**Table of density and mean nearest-neighbour distance for crystals that contain tellurium**

The table below holds the density and mean nearest-neighbour distance of 13 crystals that contain tellurium. All values were calculated with LDA in SIESTA.

\begin{tabular}{lrrr}
\hline
crystal & structure & density (g/cm³) & mean nearest-neighbour distance (Å) \\
\hline
Sn4Te3Se & R-3m & 6.56 & 3.0801 \\
ZrTe & NiAs type & 7.90 & 2.8910 \\
LiScTe4 & P2\_1/c & 5.77 & 2.8206 \\
TaAlTe4 & P-6m2 & 7.68 & 2.7792 \\
Hg5Te4Se & Imm2 & 8.16 & 2.7256 \\
Pt4Te5SeS2 & P3m1 & 9.79 & 2.6126 \\
TaMo3Te3Se5 & Pm & 7.94 & 2.5868 \\
Cu2SnTe3 & Imm2 & 6.32 & 2.5694 \\
In2CuAgTe2Se2 & C2 & 6.01 & 2.5255 \\
FeTe2 & Pnnm & 8.40 & 2.5189 \\
Zn3CdTe2S2 & P3m1 & 5.33 & 2.4444 \\
Re2TeS3 & Imm2 & 9.00 & 2.4285 \\
SiPbTeC & R3m & 6.01 & 2.1366 \\
\hline
\end{tabular}

Across these crystals, the density gives no clear indication of the mean nearest-neighbour distance. Of the crystals listed, Sn4Te3Se has the largest mean nearest-neighbour distance, at 3.0801 Å, and SiPbTeC the smallest mean nearest-neighbour distance, at 2.1366 Å.